Values: defect formation energy and density of states near the Fermi level of 13 lanthanum vacancies, obtained from PBEsol calculations run in VASP.

| crystal | crystal structure | defect | defect formation energy (eV) | DOS within 0.4 eV of the Fermi level (states/eV per atom) |
|---|---|---|---|---|
| BaLaMg4 | F-43m | La vacancy, cell of 23 atoms | 1.3 | 0.94 |
| LaH2 | fluorite | La vacancy, cell of 47 atoms | 1.7 | 0.29 |
| LaCo2C2 | I4/mmm | La vacancy, cell of 24 atoms | 2.2 | 0.38 |
| LaAu | Cmcm | La vacancy, −0.5% biaxial strain in the (001) plane, cell of 23 atoms | 2.7 | 0.84 |
| LaBi | rock salt | La vacancy, cell of 31 atoms | 2.8 | 0.38 |
| La3Al11 | Immm | La vacancy (site 2 of 2), cell of 27 atoms | 3.5 | 0.37 |
| La2ZnPtGe2 | P-6m2 | La vacancy, cell of 23 atoms | 4.1 | 0.63 |
| LaRhSi3 | I4mm | La vacancy, cell of 24 atoms | 4.7 | 0.35 |
| LaCu2Ge2 | I4/mmm | La vacancy, cell of 24 atoms | 4.7 | 0.35 |
| La2C2IBr | – | La vacancy (5-fold site), sheet, cell of 23 atoms | 4.7 | 0.26 |
| LaIrSi3 | I4mm | La vacancy, cell of 24 atoms | 4.8 | 0.33 |
| LaC2 | I4/mmm | La vacancy, cell of 23 atoms | 5.1 | 0.26 |
| La4B2N5 | C2/m | La vacancy (10-fold site), cell of 32 atoms | 5.3 | 0.15 |

The defect formation energy mostly falls as the density of states near the Fermi level rises: a higher density of states near the Fermi level tends to come with a lower defect formation energy. The trend fails for the La vacancy in La2ZnPtGe2 against the La vacancy in LaH2. With the higher density of states near the Fermi level (0.63 states/eV per atom against 0.29 states/eV per atom), the La vacancy in La2ZnPtGe2 has the higher defect formation energy (4.1 eV against 1.7 eV). At the extremes of defect formation energy stand the La vacancy in La4B2N5 with 5.3 eV and the La vacancy in BaLaMg4 with 1.3 eV.